**Band gaps of crystals of space group Cc that contain arsenic**

This table covers 8 crystals of space group Cc that contain arsenic. It gives their band gaps, calculated with PBE. The program was GPAW. Before these calculations, the structures were relaxed with PBEsol. The mean atomic mass is taken directly from the formula. Measured band gaps are usually larger than those from PBE.

```
crystal     mean atomic mass (u)  band gap (eV)
GaAl3As4                    56.3            1.4
Al2AsP                      40.0            1.4
AlIn2As3                    80.2            0.4
Al3InAs4                    61.9            1.3
Mg2In4SbAs                  88.1            0.0
TaCu3As2I2                  96.9            0.5
AlGa2As3                    65.2            1.0
In3AsP2                     80.2            0.4
```

The mean band gap is 1.1 eV for the 5 crystals that contain aluminium, and 0.3 eV for the rest. In most cases a larger band gap goes with a lower mean atomic mass. This is a tendency, not a law. Compare TaCu3As2I2 and AlIn2As3. The band gap of TaCu3As2I2 is larger: 0.5 eV against 0.4 eV. But its mean atomic mass is higher: 96.9 u against 80.2 u.